## Crystals of space group Pm that contain silicon, with density, mean nearest-neighbour distance, lattice parameter b and density of states near the Fermi level

Here are 12 crystals of space group Pm that contain silicon. The density, mean nearest-neighbour distance, lattice parameter b and density of states near the Fermi level in each row come from rev-vdW-DF2 calculations run in CP2K 2026.2.

```
crystal	density (g/cm³)	mean nearest-neighbour distance (Å)	b (Å)	DOS within 0.2 eV of the Fermi level (states/eV per atom)
ZrHfPdSi	9.2	2.6460	3.90	0.719
VPtSiGe	9.3	2.4859	3.34	0.634
HfTa3Si2Ge2	11.6	2.5614	3.81	0.551
HfTi3Si2Ge2	6.7	2.5562	3.74	0.319
ZrHfSiGe	8.5	2.6335	3.80	0.314
Si3Sn4C	5.1	2.3230	3.22	0.297
Si3Ge2SnC2	4.8	2.1114	3.16	0.267
Zr3HfSi2Ge2	7.4	2.6604	3.86	0.259
TaSi3C4	4.3	1.8159	2.81	0.249
Si2GeC	3.6	2.0542	3.62	0.164
PtIrSiGe	12.9	2.4510	3.65	0.156
Si3Ge4C	4.2	2.2122	3.77	0.136
```

The lattice parameter b ranges from 2.81 Å for TaSi3C4 up to 3.90 Å for ZrHfPdSi. Crystals with a larger lattice parameter b mostly have a larger mean nearest-neighbour distance too. VPtSiGe and Si3Ge4C are one counterexample. The lattice parameter b of Si3Ge4C (3.77 Å) is larger than that of VPtSiGe (3.34 Å), but the mean nearest-neighbour distance of Si3Ge4C (2.2122 Å) is smaller than that of VPtSiGe (2.4859 Å). The same thing happens with Si2GeC and Si3Sn4C. The lattice parameter b of Si2GeC is larger (3.62 Å against 3.22 Å), but its mean nearest-neighbour distance, 2.0542 Å, is smaller than that of Si3Sn4C, which is 2.3230 Å. Mean lattice parameter b: 3.82 Å for the 5 crystals that contain hafnium, 3.37 Å for all others.